## Calculated formation energy, shear modulus and elastic constant C44 for crystals of space group Fm-3m that contain fluorine

The following table gives formation energy, shear modulus and elastic constant C44 for 6 crystals of space group Fm-3m that contain fluorine, as calculated by GPAW at the PBEsol level.

```
crystal    formation energy (eV/atom)  shear modulus (GPa)  C44 (GPa)
Cs2PdF6                         -2.14                    6        5.2
Cs2NiF6                         -2.24                    7        6.3
Cs2MnHgF6                       -2.35                    6        2.2
Rb2KAsF6                        -2.51                   11        4.7
Rb2KAlF6                        -3.17                   20       13.1
HfVF6                           -3.25                   36       12.4
```

A higher formation energy mostly goes with a lower shear modulus. Cs2NiF6 departs from the tendency relative to Cs2MnHgF6: formation energy -2.24 eV/atom against -2.35 eV/atom, shear modulus 7 GPa against 6 GPa. Its shear modulus is thus higher although its formation energy is higher. The highest formation energy in the table is that of Cs2PdF6 (-2.14 eV/atom), the lowest that of HfVF6 (-3.25 eV/atom).